## Table of formation energy and density: crystals of space group C2 that contain phosphorus

The table lists the formation energy and density of 10 crystals of space group C2 that contain phosphorus, calculated with LDA in CP2K 2026.2. The mean atomic mass column is derived from each formula rather than computed.

```json
[
  {"crystal": "Cd2As3P", "formation energy (eV/atom)": -0.0338, "density (g/cm³)": 5.70, "mean atomic mass (u)": 80.1},
  {"crystal": "Zn2Sn2Sb3P", "formation energy (eV/atom)": -0.0511, "density (g/cm³)": 5.73, "mean atomic mass (u)": 95.6},
  {"crystal": "Cd2AsP3", "formation energy (eV/atom)": -0.0624, "density (g/cm³)": 4.95, "mean atomic mass (u)": 65.4},
  {"crystal": "Ga2In4Sb3As2P", "formation energy (eV/atom)": -0.1686, "density (g/cm³)": 5.66, "mean atomic mass (u)": 95.4},
  {"crystal": "In5As3P2", "formation energy (eV/atom)": -0.2121, "density (g/cm³)": 5.39, "mean atomic mass (u)": 86.1},
  {"crystal": "Al3Ga2InSb4P2", "formation energy (eV/atom)": -0.2356, "density (g/cm³)": 4.72, "mean atomic mass (u)": 73.7},
  {"crystal": "Mg2Ge2As3P", "formation energy (eV/atom)": -0.2545, "density (g/cm³)": 4.00, "mean atomic mass (u)": 56.2},
  {"crystal": "Mg2Ge2AsP3", "formation energy (eV/atom)": -0.2774, "density (g/cm³)": 3.40, "mean atomic mass (u)": 45.2},
  {"crystal": "Al2Ga4SbAs4P", "formation energy (eV/atom)": -0.3529, "density (g/cm³)": 4.79, "mean atomic mass (u)": 65.4},
  {"crystal": "BPS2O2", "formation energy (eV/atom)": -1.3572, "density (g/cm³)": 2.66, "mean atomic mass (u)": 23.0}
]
```

The density and the formation energy mostly rise together across the table. Al2Ga4SbAs4P and Mg2Ge2As3P run against this tendency: Al2Ga4SbAs4P has the higher density (4.79 g/cm³ against 4.00 g/cm³), yet its formation energy is lower, -0.3529 eV/atom against -0.2545 eV/atom. A mean formation energy of -0.1945 eV/atom holds for the 7 crystals that contain arsenic. The remaining ones average -0.5480 eV/atom. The highest formation energy in the table belongs to Cd2As3P, at -0.0338 eV/atom, and the lowest to BPS2O2, at -1.3572 eV/atom.